## On the band gap and effective electron mass of crystals of three elements

Calculations with HSE06 in the unnamed code gave the band gap and effective electron mass of 12 crystals of three elements, which are collected in the table below. The structures used here had previously been relaxed with r2SCAN.

\begin{tabular}{lrrr}
\hline
crystal & structure & band gap (eV) & electron mass (mₑ) \\
\hline
Sc2GeTe4 & I-4m2 & 0.776 & 0.40 \\
In4AsP3 & R3m & 0.998 & 0.07 \\
B4AsP3 & R3m & 1.768 & 0.30 \\
Zn3HgS4 & P3m1 & 1.884 & 0.18 \\
Al4AsP3 & R3m & 2.018 & 0.31 \\
Ga4AsP3 & R3m & 2.048 & 0.31 \\
MgCdO2 & P4/nmm & 2.158 & 0.28 \\
Hf3SnO8 & Cmmm & 3.726 & 0.64 \\
Li2PbF6 & P321 & 5.494 & 0.94 \\
Li2SnF6 & P321 & 7.940 & 0.75 \\
Li2GeF6 & P321 & 9.095 & 0.78 \\
Li2SiF6 & P321 & 11.025 & 0.65 \\
\hline
\end{tabular}

On the whole, where the band gap was larger, the effective electron mass was larger too. Compared with Sc2GeTe4, MgCdO2 had a larger band gap, 2.158 eV against 0.776 eV, and yet a smaller effective electron mass, 0.28 mₑ against 0.40 mₑ, contrary to the tendency.

Another such case was found for Li2SiF6 and Li2PbF6. Of the two, Li2SiF6 had the larger band gap, at 11.025 eV compared with 5.494 eV for Li2PbF6, but its effective electron mass was smaller, at 0.65 mₑ against 0.94 mₑ. Along the series Li2SiF6 0.65 mₑ, Li2GeF6 0.78 mₑ, Li2SnF6 0.75 mₑ, Li2PbF6 0.94 mₑ, steps down the group did not all move the effective electron mass in the same direction.